We calculated the mean nearest-neighbour distance and density of states near the Fermi level of 8 crystals that contain titanium with PBE. The calculations used Quantum ESPRESSO. The table gives the results.

| crystal | structure | mean nearest-neighbour distance (Å) | DOS within 0.2 eV of the Fermi level (states/eV per atom) |
|---|---|---|---|
| Ti2Cd | I4/mmm | 2.8347 | 0.669 |
| TiGeSe4 | Cmmm | 2.5401 | 0.422 |
| Ti2SeS | P-6m2 | 2.5162 | 0.602 |
| Ti3NiPd2Ge3 | Amm2 | 2.5026 | 0.562 |
| Ti3NbAl2C2 | P3m1 | 2.3121 | 0.361 |
| Zr3TiN4 | Pm-3m | 2.2660 | 0.403 |
| Hf3TiN4 | C2/m | 2.2212 | 0.378 |
| Ti4C3N | Pm-3m | 2.1545 | 0.226 |

Crystals with a larger mean nearest-neighbour distance tend to have a higher density of states near the Fermi level. TiGeSe4 and Ti2SeS go against this trend. The mean nearest-neighbour distance of TiGeSe4 is larger (2.5401 Å against 2.5162 Å). Yet its density of states near the Fermi level is lower: 0.422 states/eV per atom against 0.602 states/eV per atom.